### Mean nearest-neighbour distance, Debye temperature and elastic constant C44 of crystals of two elements

For 9 crystals of two elements we calculated mean nearest-neighbour distance, Debye temperature and elastic constant C44 with CHGNet 0.3.0, using the chgnet package, and collected the results in the table.

```
crystal   structure  mean nearest-neighbour distance (Å)  elastic Debye temperature (K)  C44 (GPa)
Cu2O          Pn-3m                               1.8540                           75.8        0.7
FeSi          P2_13                               2.3404                          327.5       38.8
FeNi         P4/mmm                               2.4859                          276.1       54.2
NbP          I4_1md                               2.5522                          319.9       39.2
CaCu5        P6/mmm                               2.5697                          296.7       31.1
Ni3Sb    Cu3Au type                               2.6338                          286.3       43.5
CaZn5        P6/mmm                               2.7111                          223.4       15.5
InPt3    Cu3Au type                               2.8643                          140.7       30.1
Na3As      P6_3/mmc                               2.9850                          175.5        4.3
```

The Debye temperature ranges from 75.8 K for Cu2O up to 327.5 K for FeSi. The elastic constant C44 and the Debye temperature tend to rise together: a higher elastic constant C44 usually comes with a higher Debye temperature. The tendency does not hold for FeNi and FeSi. The elastic constant C44 of FeNi is higher, at 54.2 GPa against 38.8 GPa, but its Debye temperature is lower: 276.1 K against 327.5 K.